This table lists maximum shift of a host atom and outward shift of the neighbours for 9 aluminium vacancies in crystals that contain antimony, all calculated with PBE in VASP 6.6.1.

```
crystal      crystal structure                                                                 defect  max. shift of a host atom (Å)  mean outward shift of neighbours (Å)
Al5Ga3Sb8                   Cm                             Al vacancy (site 3 of 4), cell of 31 atoms                           0.30                                 -0.23
AlIn2Sb3                 I-4m2                                           Al vacancy, cell of 29 atoms                           0.25                                 -0.23
Al4InSb5                   R3m                             Al vacancy (site 1 of 4), cell of 29 atoms                           0.26                                 -0.24
Al2Ga3SbAs4                R3m                            Al vacancy (next to 4 As), cell of 29 atoms                           0.20                                 -0.15
Al2GaSb3                  P3m1                             Al vacancy (site 2 of 2), cell of 23 atoms                           0.29                                 -0.23
AlSb                    Cmc2_1  Al vacancy, −1% biaxial strain in the (10-10) plane, cell of 31 atoms                           0.34                                 -0.31
AlGa3Sb4                 P-43m                                           Al vacancy, cell of 31 atoms                           0.36                                 -0.36
AlIn2SbAs2                Imm2                                           Al vacancy, cell of 29 atoms                           0.43                                 -0.24
AlGa2Sb2P                 P3m1                                           Al vacancy, cell of 23 atoms                           0.29                                 -0.27
```

Crystals with a larger outward shift of the neighbours mostly have a smaller maximum shift of a host atom. The Al vacancy in Al5Ga3Sb8 and the Al vacancy in Al4InSb5 don't follow the trend. The outward shift of the neighbours of the Al vacancy in Al5Ga3Sb8 is -0.23 Å, that of the Al vacancy in Al4InSb5 -0.24 Å, yet the Al vacancy in Al5Ga3Sb8 has the larger maximum shift of a host atom: 0.30 Å against 0.26 Å. The largest maximum shift of a host atom in the table belongs to the Al vacancy in AlIn2SbAs2, at 0.43 Å, and the smallest to the Al vacancy in Al2Ga3SbAs4, at 0.20 Å.